Oxygen-doped crystals: change in volume per atom, distance to the site's neighbours and substitution energy

The change in volume per atom, distance to the site's neighbours and substitution energy shown for the following 8 oxygen-doped crystals were obtained by calculation, with rVV10 as the method and the unnamed code as the code.

| crystal | crystal structure | defect | change in volume (%) | mean distance to neighbours (Å) | substitution energy (eV) |
|---|---|---|---|---|---|
| BP | R3m | O-doped, cell of 50 atoms | −2.68 | 1.58 | −0.16 |
| WMo3S8 | P-6m2 | O-doped, cell of 36 atoms | −1.18 | 2.10 | −1.30 |
| C | P6_3/mmc | O-doped, cell of 36 atoms | −0.61 | 1.50 | 2.88 |
| MnCl2 | R-3m | O-doped, cell of 36 atoms | −1.83 | 1.97 | −0.11 |
| TaS2 | R-3m | O-doped, cell of 24 atoms | −1.45 | 2.11 | −1.81 |
| GeSe | Pnma | O-doped, cell of 32 atoms | −1.48 | 2.04 | −1.45 |
| BN | R3m | O-doped, cell of 64 atoms | −1.12 | 1.50 | 1.38 |
| W2N3 | P6_3/mmc | O-doped, cell of 40 atoms | 0.00 | 2.09 | −3.09 |

On the whole, the substitution energy and the distance to the site's neighbours move in opposite directions: a higher substitution energy mostly goes with a smaller distance to the site's neighbours. The trend does not hold for O-doped WMo3S8 and O-doped GeSe. Although O-doped WMo3S8 has a higher substitution energy (−1.30 eV versus −1.45 eV), its distance to the site's neighbours is larger, at 2.10 Å compared with 2.04 Å.

The defects here carry no charge, and the energies assume exchange of atoms with the pure elements.